# Outward shift of the neighbours, defect formation energy and maximum shift of a host atom, computed for point defects in crystals that contain phosphorus

The following table gives outward shift of the neighbours, defect formation energy and maximum shift of a host atom for 18 point defects in crystals that contain phosphorus, as calculated by UPET at the PET-OMat-S level.

| crystal | crystal structure | defect | mean outward shift of neighbours (Å) | defect formation energy (eV) | max. shift of a host atom (Å) |
|---|---|---|---|---|---|
| Ga6Sb3AsP2 | P3m1 | Ga vacancy (site 6 of 6), cell of 35 atoms | −0.526 | 2.08 | 2.18 |
| AlGa2Sb2P | P3m1 | Al vacancy, cell of 23 atoms | −0.208 | 2.38 | 0.21 |
| GaP | C2/m | P vacancy, −1% biaxial strain in the (11-20) plane, cell of 35 atoms | −0.183 | 1.52 | 0.60 |
| Ga3In2As3P2 | Cm | Ga vacancy (next to 2 As and 2 P), cell of 29 atoms | −0.166 | 3.52 | 0.20 |
| In2SbP | P3m1 | P vacancy, cell of 35 atoms | −0.164 | 1.75 | 1.07 |
| In4As3P | R3m | P vacancy, cell of 31 atoms | −0.107 | 2.07 | 0.43 |
| GaAlP2 | P3m1 | Al vacancy (site 1 of 3), cell of 35 atoms | −0.083 | 4.76 | 0.17 |
| Ga3InP4 | R3m | Ga vacancy (site 3 of 3), cell of 31 atoms | −0.071 | 4.04 | 0.22 |
| GaIn4As2P3 | Cm | P-on-As antisite (site 2 of 2), cell of 30 atoms | −0.069 | −0.04 | 0.08 |
| GaIn3As2P2 | Amm2 | As-on-In antisite (site 1 of 2), cell of 32 atoms | −0.026 | 1.41 | 0.09 |
| Al6InAs2P5 | Imm2 | Al vacancy (site 2 of 6), cell of 27 atoms | −0.025 | 4.75 | 0.12 |
| AgBiP2Se6 | – | Bi-on-Se antisite (3-fold site), sheet, cell of 30 atoms | −0.021 | 1.09 | 0.27 |
| Cr2WP3 | P-6m2 | W-on-Cr antisite, cell of 24 atoms | 0.064 | 0.49 | 0.07 |
| AlGa2As2P | I-4m2 | Al-on-P antisite, +2% biaxial strain in the (001) plane, cell of 30 atoms | 0.102 | 2.30 | 0.13 |
| AlIn4As2P3 | R3m | In-on-As antisite (site 2 of 2), cell of 30 atoms | 0.121 | 2.01 | 0.20 |
| Ga2SbP | R3m | Sb-on-P antisite, cell of 28 atoms | 0.208 | 0.30 | 0.24 |
| Al5InP6 | C222 | In-on-P antisite (next to 4 Al), cell of 24 atoms | 0.239 | 3.84 | 0.25 |
| Al4PN3 | Pm | Al vacancy (site 3 of 4), +1.5% biaxial strain in the (001) plane, cell of 31 atoms | 0.279 | 4.79 | 0.63 |

Outward shift of the neighbours ranges from −0.526 Å for the Ga vacancy in Ga6Sb3AsP2 to 0.279 Å for the Al vacancy in Al4PN3. The values of outward shift of the neighbours give no clear indication of maximum shift of a host atom here.

All defects are neutral, and defect energies are given relative to the pure elements as the source and sink of atoms.